### Results for crystals of space group I-42m that contain nitrogen: density and volume per atom

For 13 crystals of space group I-42m that contain nitrogen, the density and volume per atom were calculated with PET-OMat-S in UPET 0.3.1. The results are given below. Mean atomic masses are taken from the chemical formulas, not from the calculations.

| crystal | density (g/cm³) | mean atomic mass (u) | volume per atom (Å³) |
|---|---|---|---|
| Al4CSN2 | 2.905 | 22.5 | 12.860 |
| K2Li2HfTiN4 | 3.763 | 37.4 | 16.526 |
| Al4Ga4P3N5 | 4.005 | 34.4 | 14.247 |
| Al2GaBN4 | 4.135 | 23.8 | 9.565 |
| Sr3Li4PbN4 | 4.270 | 46.2 | 17.948 |
| Al2GaAsN4 | 4.356 | 31.8 | 12.132 |
| ScAl2InN4 | 4.363 | 33.7 | 12.835 |
| Al2GaInN4 | 5.047 | 36.8 | 12.113 |
| Ga4As3N | 5.364 | 64.7 | 20.033 |
| ZnGa2SiN4 | 5.391 | 36.1 | 11.126 |
| SrLi4Pb3N4 | 6.244 | 66.1 | 17.574 |
| AlGaIn10N12 | 6.438 | 58.9 | 15.186 |
| MgGePb2N4 | 7.349 | 70.9 | 16.024 |

Crystals with a higher mean atomic mass tend to have a larger volume per atom as well, though not without exception. Compare ZnGa2SiN4 and Al4CSN2: the mean atomic mass is 36.1 u for ZnGa2SiN4 and 22.5 u for Al4CSN2, so ZnGa2SiN4 has the higher mean atomic mass. Its volume per atom is nevertheless smaller, at 11.126 Å³ against 12.860 Å³. Ga4As3N shows the largest volume per atom in the table (20.033 Å³). The smallest volume per atom belongs to Al2GaBN4 (9.565 Å³).